Crystals that contain copper: density of states near the Fermi level and Fermi velocity

This entry covers 7 crystals that contain copper. Their density of states near the Fermi level and Fermi velocity were calculated with rSCAN, using GPAW. Before these calculations, each structure had been relaxed with PBE. The mean atomic mass is given for reference. It follows from the formula alone.

| crystal | structure | DOS within 0.2 eV of the Fermi level (states/eV per atom) | mean Fermi velocity (×10⁵ m/s) | mean atomic mass (u) |
|---|---|---|---|---|
| Cu2Rh | I4/mmm | 0.810 | 4.1 | 76.7 |
| AlCu | WC type | 0.221 | 8.6 | 45.3 |
| MgCuAsBr | P4/mmm | 0.601 | 4.5 | 60.7 |
| CuPt | R-3m | 0.400 | 7.9 | 129.3 |
| TiCu | CsCl type | 1.910 | 1.9 | 55.7 |
| Li2CuGe | F-43m | 0.257 | 9.5 | 37.5 |
| CuPt | CsCl type | 0.943 | 3.3 | 129.3 |

The Fermi velocity tends to fall as the density of states near the Fermi level rises. Some crystals do not follow this. Li2CuGe and AlCu do not fit the tendency. The density of states near the Fermi level is 0.257 states/eV per atom for Li2CuGe and 0.221 states/eV per atom for AlCu. The Fermi velocity is 9.5 ×10⁵ m/s for Li2CuGe and 8.6 ×10⁵ m/s for AlCu, so the Fermi velocity of Li2CuGe is higher.